Calculations with r2SCAN in the unnamed code gave the change in volume per atom, substitution energy and distance to the site's neighbours shown here for 9 point defects in crystals that contain aluminium.

```json
[
  {"crystal": "NbAlO4", "crystal structure": "Pbcn", "defect": "Sn-doped, cell of 48 atoms", "change in volume (%)": 2.34, "substitution energy (eV)": 5.69, "mean distance to neighbours (Å)": 2.037},
  {"crystal": "AlBN2", "crystal structure": "Pmc2_1", "defect": "Zn-doped, cell of 64 atoms", "change in volume (%)": 2.09, "substitution energy (eV)": 3.60, "mean distance to neighbours (Å)": 1.961},
  {"crystal": "Zn2Al7", "crystal structure": "P-31m", "defect": "Cd-doped, cell of 27 atoms", "change in volume (%)": 1.91, "substitution energy (eV)": 0.50, "mean distance to neighbours (Å)": 2.871},
  {"crystal": "AlCu", "crystal structure": "C2/m", "defect": "Ga-doped, cell of 30 atoms", "change in volume (%)": 0.07, "substitution energy (eV)": 0.27, "mean distance to neighbours (Å)": 2.724},
  {"crystal": "AlN", "crystal structure": "zinc blende", "defect": "O-doped, cell of 54 atoms", "change in volume (%)": -0.10, "substitution energy (eV)": -0.50, "mean distance to neighbours (Å)": 1.959},
  {"crystal": "Zr2AlRh4Pb", "crystal structure": "R-3m", "defect": "Ta-doped, cell of 32 atoms", "change in volume (%)": -0.40, "substitution energy (eV)": 1.02, "mean distance to neighbours (Å)": 2.642},
  {"crystal": "Ti3AlC", "crystal structure": "Pm-3m", "defect": "N-doped, cell of 35 atoms", "change in volume (%)": -0.59, "substitution energy (eV)": -1.72, "mean distance to neighbours (Å)": 2.065},
  {"crystal": "Ti2Al2RhIrRu2", "crystal structure": "I4mm", "defect": "Co-doped, cell of 32 atoms", "change in volume (%)": -0.80, "substitution energy (eV)": 1.41, "mean distance to neighbours (Å)": 2.778},
  {"crystal": "Ti2AlC", "crystal structure": "P6_3/mmc", "defect": "O-doped, cell of 32 atoms", "change in volume (%)": -1.01, "substitution energy (eV)": -3.52, "mean distance to neighbours (Å)": 2.110}
]
```

O-doped Ti2AlC has the smallest change in volume per atom in the table, at -1.01 %. The largest change in volume per atom, 2.34 %, is found for Sn-doped NbAlO4. A higher substitution energy mostly goes with a larger change in volume per atom in this set. The tendency does not hold in every case. Compare Co-doped Ti2Al2RhIrRu2 and Ga-doped AlCu: the former has the higher substitution energy (1.41 eV against 0.27 eV), but its change in volume per atom is smaller (-0.80 % against 0.07 %). Mean change in volume per atom: -0.80 % for the 3 crystals that contain titanium, 0.98 % for the rest. All defects are in the neutral charge state, and their energies are given for exchange of atoms with the pure elements.